**Table of density of states near the Fermi level and net spin moment per atom for crystals that contain vanadium**

This page collects the calculated density of states near the Fermi level and net spin moment per atom of 8 crystals that contain vanadium, obtained with LDA in CP2K. All crystal structures had been relaxed with another method, PBEsol, before these runs.

```
crystal     structure  DOS within 0.2 eV of the Fermi level (states/eV per atom)  net moment per atom (μB)
KVCuN2          P-4m2                                                       0.47                       0.1
V2FeO6           C2/m                                                       0.50                       0.4
Zr2VN3           Immm                                                       0.53                       0.2
VO2            rutile                                                       0.53                       0.3
V2SeO2         I4_1md                                                       0.88                       0.4
VGa3            Pm-3n                                                       0.95                       0.0
NaVS2             R3m                                                       1.03                       0.5
VNiSi    half-Heusler                                                       1.34                       0.3
```

Across these crystals, net spin moment per atom and density of states near the Fermi level do not follow each other in any clear way. VNiSi tops the table in density of states near the Fermi level with 1.34 states/eV per atom, while KVCuN2 is at the bottom with 0.47 states/eV per atom.